**Calculated c/a ratio and band gap for crystals of two elements**

This record gives calculated c/a ratio and band gap for 19 crystals of two elements. The calculations were run in the unnamed plane-wave code with PBE+D3(BJ).

```
crystal                 c/a  band gap (eV)
BiTe (P-3m1)          5.411           0.07
CdI2 (P-3m1)          4.833           2.22
MoTe2 (2H-MoS2 type)  3.917           0.61
MoSe2 (2H-MoS2 type)  3.885           0.74
MoS2 (2H-MoS2 type)   3.839           0.78
SiS2 (2H-MoS2 type)   3.666           0.00
PbI2 (2H-MoS2 type)   3.376           1.99
SnS2 (2H-MoS2 type)   3.313           0.00
PtSe2 (2H-MoS2 type)  3.071           0.00
SnSe2 (2H-MoS2 type)  3.001           0.00
ScCl3 (R-3)           2.790           3.67
SiO2 (CdI2 type)      1.713           6.16
TiS2 (CdI2 type)      1.643           0.00
ZrSe2 (CdI2 type)     1.615           0.00
Ta2N (P-3m1)          1.578           0.00
W2C (P-3m1)           1.534           0.00
W2N (P4/mmm)          1.404           0.00
MnF2 (CdI2 type)      1.286           1.70
CeO2 (CdI2 type)      1.256           2.23
```

The largest c/a ratio in the table belonged to BiTe, at 5.411, and the smallest to CeO2, at 1.256. Sorting the entries by band gap did not bring any order into the c/a ratio.

In the series MoS2 3.839, MoSe2 3.885, MoTe2 3.917, where one element moved down a group, the c/a ratio rose at each step. The mean c/a ratio was 3.880 among the 3 crystals that contain molybdenum and 2.593 among the rest.